## Distance to the site's neighbours and substitution energy in point defects in crystals that contain gallium

For 8 point defects in crystals that contain gallium I give here the distance to the site's neighbours and substitution energy. The values come from my own calculations with MACE-MPA-0, run in MACE 0.3.16.

| crystal | crystal structure | defect | mean distance to neighbours (Å) | substitution energy (eV) |
|---|---|---|---|---|
| GaAlN2 | Pm | O-doped, cell of 24 atoms | 2.165 | -2.426 |
| Zn3Ga2Se6 | R3 | S-doped, cell of 33 atoms | 2.407 | -0.165 |
| Ga2SbAs | P3m1 | Cd-doped, cell of 36 atoms | 2.724 | 0.174 |
| GaSb | zinc blende | Si-doped, cell of 32 atoms | 2.425 | 0.624 |
| Ga2InSbAs2 | Imm2 | Ge-doped, −1% biaxial strain in the (001) plane, cell of 30 atoms | 2.577 | 0.995 |
| Zn2GaCuS4 | I-42m | Ag-doped, cell of 32 atoms | 2.492 | 1.609 |
| AlGa4N5 | R3m | Cd-doped, cell of 40 atoms | 2.165 | 3.095 |
| GaInCu2O4 | P-3m1 | Hg-doped, cell of 32 atoms | 2.356 | 3.951 |

Taking only the 3 crystals that contain antimony, I get a mean distance to the site's neighbours of 2.575 Å. For the rest the mean is 2.317 Å. Between substitution energy and distance to the site's neighbours there is no evident link in these data.

I treat the defects as neutral and take their energies for atoms exchanged with the pure elements.